Electron affinity, minimum direct gap and ionisation energy across films that contain sulfur

For 16 films that contain sulfur, the electron affinity, minimum direct gap and ionisation energy given here were computed with HSE06@PBE, using GPAW. Before these calculations, each structure was relaxed with PBEsol.

```
crystal,crystal structure,film,electron affinity (eV),minimum direct gap (eV),ionisation energy (eV)
In2S3(0001),R-3c,8.8 Å,4.78,2.7,7.469
SrSnS3(010),Pnma,3.9 Å,3.53,3.7,7.256
HfSnS4(100),P2_1,12.4 Å,5.66,1.4,7.024
LiNbS3(11-20),R-3,6.1 Å,4.91,2.1,6.956
BiSI(010),Pnma,4.2 Å,3.88,3.0,6.905
SrSO3(010),P2_1/m,10.5 Å,1.38,5.5,6.830
AgGaS2(110),I-42d,10.0 Å,3.97,2.8,6.770
MgCd2S3(11-20),P3m1,6.1 Å,3.52,3.1,6.670
K4SeC4S3N4(010),–,"13 Å, Se at the surface",1.40,5.1,6.546
SnSeS(110),Imma,5.3 Å,4.43,1.9,6.300
ZnCd2Te2S(11-20),P3m1,8.6 Å,3.62,2.3,5.880
Sn2SeS(100),Pmn2_1,8.2 Å,3.91,1.6,5.449
Rb2S3(100),Cmc2_1,11.0 Å,2.71,2.5,5.200
Sr2MgB2S6(100),C2/m,4.8 Å,1.99,3.1,5.016
Ge2TeS(11-20),R3m,10.0 Å,3.96,1.0,4.909
Na3LiS4(11-20),P-6m2,10.8 Å,2.66,2.2,4.857
```

Crystals with a larger minimum direct gap tend to have a smaller electron affinity, though the trend is not strict. Compare BiSI(010) with Na3LiS4(11-20). The former has the larger minimum direct gap, 3.0 eV against 2.2 eV, but its electron affinity is larger, 3.88 eV against 2.66 eV. No crystal here exceeds SrSO3(010) in minimum direct gap, and none falls below Ge2TeS(11-20), whose value of 1.0 eV compares with 5.5 eV for SrSO3(010). Taking only the 3 crystals that contain strontium, the minimum direct gap averages 4.1 eV, whereas the others average 2.4 eV.